Table of volume per atom, density and c-axis Drude plasma energy for crystals that contain titanium

Below are 7 crystals that contain titanium with their volume per atom, density and c-axis Drude plasma energy, each calculated with r2SCAN using the unnamed code.

```
crystal           volume per atom (Å³)  density (g/cm³)  c-axis Drude plasma energy (eV)
TiAl4Cu (I4/mmm)                 18.47             3.29                              5.3
TiN (NiAs type)                   9.82             5.23                              6.2
Ti3Cu2Mo (P-3m1)                 14.70             6.90                              3.8
Ti3Al2Mo (P-3m1)                 15.94             5.10                              1.5
Ti2Mo (I4/mmm)                   16.44             6.45                              4.0
Ti3MoGe2 (P-3m1)                 15.35             6.94                              4.4
TiN (R3m)                         9.59             5.35                              1.5
```

The table reveals no clear link between the volume per atom and the c-axis Drude plasma energy.